### Crystals of space group P-3m1: calculated formation energy, elastic constant C12, elastic constant C13 and elastic constant C33

The following data cover 17 crystals of space group P-3m1. For each crystal they give the formation energy, elastic constant C12, elastic constant C13 and elastic constant C33, calculated with PBEsol in the unnamed code.

| crystal | formation energy (eV/atom) | C12 (GPa) | C13 (GPa) | C33 (GPa) |
|---|---|---|---|---|
| LaIn2N3 | -0.3226 | 111 | 97.16 | 262.87 |
| In2Se3 | -0.4744 | 30 | 9.13 | 14.21 |
| HfNb2 | 0.0787 | 156 | 126.40 | 192.41 |
| In3Cu2 | 0.0429 | 74 | 58.48 | 103.18 |
| Zr2BC | -0.6016 | 126 | 155.38 | 287.39 |
| Sr3Ti2RuO9 | -2.8136 | 116 | 125.04 | 319.01 |
| Zr2TiN3 | -1.8903 | 145 | 188.38 | 454.59 |
| La3Sb2S | -1.5567 | 36 | 51.51 | 90.38 |
| LaAl2N3 | -0.9679 | 112 | 108.42 | 459.92 |
| LaGa2N3 | -0.3307 | 128 | 106.12 | 344.13 |
| Zr3C2 | -0.8016 | 98 | 69.93 | 237.74 |
| SrMg2Si2 | -0.0670 | 43 | 35.45 | 50.33 |
| In2Au2Sn | -0.1550 | 61 | 65.64 | 80.51 |
| TaMo3N4 | -0.7171 | 222 | 215.96 | 793.79 |
| TiTa2Ru3 | -0.4376 | 235 | 198.73 | 385.16 |
| Zr2WN3 | -1.2924 | 193 | 256.18 | 420.31 |
| TiSiO4 | -2.8737 | 86 | 90.47 | 215.28 |

Crystals with a higher elastic constant C12 tend to have a higher elastic constant C13. One exception concerns LaGa2N3 and Sr3Ti2RuO9. Of the two, LaGa2N3 has the higher elastic constant C12, at 128 GPa compared with 116 GPa. Its elastic constant C13 of 106.12 GPa is nevertheless lower than the 125.04 GPa found for Sr3Ti2RuO9.

The tendency also fails for TiTa2Ru3 and Zr2WN3. Of the two, TiTa2Ru3 has the higher elastic constant C12, at 235 GPa, while Zr2WN3 has 193 GPa. The elastic constant C13 of TiTa2Ru3, at 198.73 GPa, is lower than that of Zr2WN3, at 256.18 GPa. At 235 GPa, the elastic constant C12 of TiTa2Ru3 is the highest in the set. At 30 GPa, that of In2Se3 is the lowest.